**Crystals of space group Cm: mean nearest-neighbour distance, formation energy and density**

We start from a table of 16 crystals of space group Cm. For each one it gives the mean nearest-neighbour distance, formation energy and density, as calculated with PBE+D3(BJ) in VASP 6.6.1.

```
crystal       mean nearest-neighbour distance (Å)  formation energy (eV/atom)  density (g/cm³)
Al6Te2Se3S                                 2.4589                     −0.5506             3.61
InB2N3                                     1.6370                     −0.3629             4.62
NbMo2S6                                    2.4070                     −1.0620             5.08
VAlAs2I2                                   2.5587                     −0.2710             5.13
GaSbTeSe2                                  2.7249                     −0.2517             6.23
GeSnSb4Te8                                 2.9826                     −0.1422             6.50
GeSnBiSb3Te8                               2.9917                     −0.1583             6.76
BiAs3Te5Se                                 2.7827                     −0.0397             6.81
Hf2TaSeS5                                  2.5031                     −1.4242             6.88
Mo2TeSe2S                                  2.5198                     −0.6277             7.00
InBi2SbTe6                                 3.0380                     −0.1988             7.33
Bi4Sb2Te6Se3                               2.9952                     −0.2501             7.40
NbW3Se3S5                                  2.4455                     −0.8571             7.81
Hf3TaSe7S                                  2.5838                     −1.2241             7.87
TaMoSe4                                    2.5517                     −0.7361             8.11
WSeS                                       2.4501                     −0.7445             8.75
```

On the whole, a higher formation energy goes with a larger mean nearest-neighbour distance in this table. Not every pair follows this. Although InB2N3 has a higher formation energy than Hf3TaSe7S (−0.3629 eV/atom against −1.2241 eV/atom), its mean nearest-neighbour distance is smaller (1.6370 Å against 2.5838 Å). In this set, no crystal has a formation energy above that of BiAs3Te5Se (−0.0397 eV/atom), and none has one below that of Hf2TaSeS5 (−1.4242 eV/atom).